The following table presents calculated values of the shear modulus and Debye temperature for 12 crystals that contain silicon. The calculations were performed in UPET 0.3.1 with PET-OMat-S.

\begin{tabular}{lrr}
\hline
crystal & shear modulus (GPa) & elastic Debye temperature (K) \\
\hline
NbWSi4 (Cmmm) & 137.69 & 578.97 \\
Mn5Si2 (R-3m) & 106.12 & 574.02 \\
ZrMoSi (Fmmm) & 96.38 & 474.98 \\
NiPdPt2Ir4Si8 (Cm) & 81.66 & 370.68 \\
Ti3IrSi4 (Pm) & 68.80 & 447.26 \\
CoNi6PdSi4Ge4 (Cm) & 58.86 & 402.62 \\
NiPdSiGe (Pmm2) & 50.06 & 348.92 \\
NiRuSi4 (P4/mmm) & 45.38 & 405.57 \\
Si3P4 (P31c) & 34.95 & 461.39 \\
Si2SnC (Pmm2) & 27.72 & 324.05 \\
SiGeSn3 (Pm) & 27.02 & 246.36 \\
SiSn2O4 (spinel) & 24.78 & 295.65 \\
\hline
\end{tabular}

Of the crystals in the table, NbWSi4 has the highest shear modulus (137.69 GPa) and SiSn2O4 the lowest (24.78 GPa). The shear modulus and the Debye temperature tend to increase together: crystals with a higher shear modulus mostly show a higher Debye temperature. The tendency does not hold for NiPdPt2Ir4Si8 and Si3P4. The shear modulus is 81.66 GPa for NiPdPt2Ir4Si8 and 34.95 GPa for Si3P4, but the Debye temperature of NiPdPt2Ir4Si8, 370.68 K, is lower than the 461.39 K of Si3P4.